### C-axis phonon-limited resistivity at 300 K, c-axis Drude plasma energy and product of resistivity and mean free path of crystals of two elements

Calculations with r2SCAN in the unnamed plane-wave code gave c-axis phonon-limited resistivity at 300 K, c-axis Drude plasma energy and product of resistivity and mean free path for 14 crystals of two elements, as tabulated below.

| crystal | structure | c-axis phonon-limited resistivity at 300 K (μΩ cm) | c-axis Drude plasma energy (eV) | resistivity × mean free path (×10⁻¹⁶ Ω m²) |
|---|---|---|---|---|
| PtRh | P4/mmm | 7 | 9.318 | 3.3 |
| IrRu | P4/nmm | 9 | 9.033 | 4.2 |
| Ta3Nb2 | I4/mmm | 20 | 7.999 | 4.4 |
| RhRu | WC type | 11 | 7.210 | 4.8 |
| Ta2W | P-3m1 | 14 | 6.547 | 6.5 |
| AgPt5 | P4/mmm | 27 | 4.361 | 6.6 |
| IrW | P4/mmm | 8 | 6.788 | 8.3 |
| Cu3Ge | I4/mmm | 9 | 6.514 | 9.3 |
| AgPd | WC type | 3 | 6.094 | 9.3 |
| PtSn | NiAs type | 14 | 5.877 | 10.2 |
| Ni4Mo | I4/m | 27 | 3.799 | 10.9 |
| TiP | NiAs type | 19 | 4.670 | 11.6 |
| TiAg | P-3m1 | 101 | 2.701 | 18.9 |
| SiTe2 | CdI2 type | 1084 | 1.105 | 21.7 |

Of all entries, SiTe2 shows the highest c-axis phonon-limited resistivity at 300 K and AgPd the lowest: 1084 μΩ cm against 3 μΩ cm. The table shows a tendency for c-axis phonon-limited resistivity at 300 K to be lower where c-axis Drude plasma energy is higher. The tendency does not hold for Ta3Nb2 and AgPd. With c-axis Drude plasma energy values of 7.999 eV and 6.094 eV, the c-axis phonon-limited resistivity at 300 K of Ta3Nb2 is higher: 20 μΩ cm against 3 μΩ cm.